Using VASP at the PBEsol level, we have calculated the mean nearest-neighbour distance, formation energy and density of states near the Fermi level of 16 crystals of space group Immm. The results are collected in the table below.

```
crystal,mean nearest-neighbour distance (Å),formation energy (eV/atom),DOS within 0.2 eV of the Fermi level (states/eV per atom)
Hf2Ti3N5,2.14,-1.9415,0.360
Fe2NiCu2,2.46,0.1021,0.740
Sr3Mn2O5,2.11,-2.3544,0.168
ZrVSi2,2.56,-0.4127,0.563
Sr3Cu2O5,2.12,-2.0315,0.233
BaY2PdO5,2.21,-2.6128,0.480
La2Sc3N5,2.28,-1.6695,0.088
Ca2CoO3,2.01,-2.3543,0.522
Sr2PdS3,2.54,-1.5124,0.382
ZrTa2C3,2.23,-0.7837,0.288
VAu2,2.75,-0.0101,1.095
W2Mo,2.64,0.3809,0.805
Ni2Pt,2.54,-0.0646,1.505
Ti2TaN3,2.11,-1.6984,0.408
Zr2AlSi2,2.57,-0.8207,0.436
BaY2PtO5,2.21,-2.4754,0.463
```

The highest formation energy in the table belongs to W2Mo (0.3809 eV/atom), and the lowest to BaY2PdO5 (−2.6128 eV/atom). In broad terms, the formation energy tends to be higher where the mean nearest-neighbour distance is larger. One exception is BaY2PdO5 relative to Ti2TaN3. The mean nearest-neighbour distance is 2.21 Å for BaY2PdO5 and 2.11 Å for Ti2TaN3, but the formation energy of BaY2PdO5, −2.6128 eV/atom, is lower than the −1.6984 eV/atom of Ti2TaN3. Among the 5 crystals that contain oxygen, the mean formation energy is −2.3657 eV/atom. The remaining crystals have a mean of −0.7664 eV/atom.